We calculated mean nearest-neighbour distance and band gap for 7 crystals of space group Cc. The method was optB88-vdW. The program was SIESTA. The results are listed below.

| crystal | mean nearest-neighbour distance (Å) | band gap (eV) |
|---|---|---|
| WMoTe4 | 2.77 | 0.8 |
| WMoS4 | 2.43 | 1.0 |
| WMoSe4 | 2.57 | 1.0 |
| AgHgAsS3 | 2.42 | 1.0 |
| CdAgAsS3 | 2.42 | 1.3 |
| SiSe2 | 2.33 | 1.8 |
| SiS2 | 2.17 | 2.5 |

The mean nearest-neighbour distance ranges from 2.17 Å for SiS2 to 2.77 Å for WMoTe4. Crystals with a larger band gap mostly have a smaller mean nearest-neighbour distance. In WMoS4 2.43 Å, WMoSe4 2.57 Å, WMoTe4 2.77 Å, one element goes down its group of the periodic table. The mean nearest-neighbour distance increases steadily along the series.